## Record of mean nearest-neighbour distance and band gap for crystals that contain zirconium

Below: mean nearest-neighbour distance and band gap for 8 crystals that contain zirconium, as calculated with GFN1-xTB in tblite. Mean atomic mass was not a result of the runs. It was worked out from each formula.

| crystal | structure | mean nearest-neighbour distance (Å) | band gap (eV) | mean atomic mass (u) |
|---|---|---|---|---|
| Zr2TaSi9C12 | P31m | 1.958 | 0.0 | 32 |
| ZrSi4Ge2C3 | P3m1 | 2.135 | 0.0 | 38 |
| ZrMoS5 | I4mm | 2.286 | 0.2 | 50 |
| ZrS2 | Fd-3m | 2.543 | 0.8 | 52 |
| Zr2HfTiS8 | C222 | 2.459 | 0.6 | 55 |
| Zr3HfS8 | P-42m | 2.525 | 0.7 | 59 |
| ZrSe2 | P4_2/nmc | 2.642 | 0.4 | 83 |
| ZrWSe5 | I4mm | 2.408 | 0.0 | 96 |

A larger band gap tended to go with a larger mean nearest-neighbour distance in this table. Zr3HfS8 and ZrSe2 were one exception. Although Zr3HfS8 had the larger band gap (0.7 eV, against 0.4 eV for ZrSe2), its mean nearest-neighbour distance of 2.525 Å was smaller than the 2.642 Å of ZrSe2. The mean band gap was 0.6 eV among the 4 crystals that contain sulfur and 0.1 eV among the rest.